Point defects in crystals that contain aluminium: maximum atomic spin moment and maximum gap near the Fermi level

The maximum atomic spin moment and maximum gap near the Fermi level were calculated for 7 point defects in crystals that contain aluminium. The method is vdW-DF-cx. The program is SIESTA. The geometries used here were relaxed with another method, PBE.

```json
[
  {"crystal": "Y2Sc2AlN5", "crystal structure": "Cm", "defect": "16.7% Pb", "max. spin moment of an atom (μB)": 0.18, "max. gap near the Fermi level (eV)": 0.299},
  {"crystal": "Al2AsP", "crystal structure": "P-4m2", "defect": "As vacancy, cell of 31 atoms", "max. spin moment of an atom (μB)": 0.13, "max. gap near the Fermi level (eV)": 0.384},
  {"crystal": "AlGa5Se6", "crystal structure": "–", "defect": "Se-on-Ga antisite (site 3 of 3), sheet, cell of 36 atoms", "max. spin moment of an atom (μB)": 0.45, "max. gap near the Fermi level (eV)": 0.720},
  {"crystal": "Sc3AlIn2N6", "crystal structure": "P3m1", "defect": "In vacancy (site 2 of 2), cell of 35 atoms", "max. spin moment of an atom (μB)": 0.81, "max. gap near the Fermi level (eV)": 0.908},
  {"crystal": "KAlMo2O8", "crystal structure": "P-3m1", "defect": "Mo vacancy, cell of 35 atoms", "max. spin moment of an atom (μB)": 0.88, "max. gap near the Fermi level (eV)": 1.017},
  {"crystal": "Al2InN3", "crystal structure": "Cm", "defect": "In vacancy (site 2 of 2), cell of 35 atoms", "max. spin moment of an atom (μB)": 0.63, "max. gap near the Fermi level (eV)": 1.228},
  {"crystal": "AlInO3", "crystal structure": "R32", "defect": "W-doped, cell of 40 atoms", "max. spin moment of an atom (μB)": 2.00, "max. gap near the Fermi level (eV)": 2.217}
]
```

The largest value of the maximum atomic spin moment is 2.00 μB, for W-doped AlInO3. The smallest is 0.13 μB, for the As vacancy in Al2AsP. Crystals with a larger maximum atomic spin moment mostly have a larger maximum gap near the Fermi level. The tendency does not hold for Y2Sc2AlN5 with 16.7% Pb and the As vacancy in Al2AsP. The maximum atomic spin moment of Y2Sc2AlN5 with 16.7% Pb is larger (0.18 μB, against 0.13 μB for the As vacancy in Al2AsP). Its maximum gap near the Fermi level is smaller (0.299 eV, against 0.384 eV). Mean maximum atomic spin moment of the 3 crystals that contain indium: 1.15 μB. Mean maximum atomic spin moment of the others: 0.41 μB.